The table below lists the calculated elastic constant C11, formation energy and volume per atom of 7 crystals that contain antimony. All values were obtained with PBE+D3(BJ) in SIESTA 5.4.2.

```
crystal	C11 (GPa)	formation energy (eV/atom)	volume per atom (Å³)
Ba2InSbO6 (P4/mmm)	248.2	-2.14	15.013
BiSbI6 (R3)	28.3	-0.86	40.820
Na6BiSb (P-6m2)	45.9	-0.44	28.816
BiSbSe3 (R3m)	95.6	-0.36	27.761
Ga4SbAsP2 (P-42m)	104.4	-0.26	23.360
Al2SbAs (P3m1)	109.2	-0.22	26.247
InBSbP (R3m)	138.8	0.12	21.965
```

Among these crystals, Ba2InSbO6 has the highest elastic constant C11 at 248.2 GPa, while BiSbI6 has the lowest at 28.3 GPa. In general, the elastic constant C11 is lower where the volume per atom is larger, although the trend is not strict. The trend does not hold for Al2SbAs and Ga4SbAsP2. Although the volume per atom of Al2SbAs, 26.247 Å³, is larger than that of Ga4SbAsP2, 23.360 Å³, its elastic constant C11 is higher, at 109.2 GPa against 104.4 GPa. The mean elastic constant C11 is 56.6 GPa among the 3 crystals that contain bismuth and 150.2 GPa among the rest.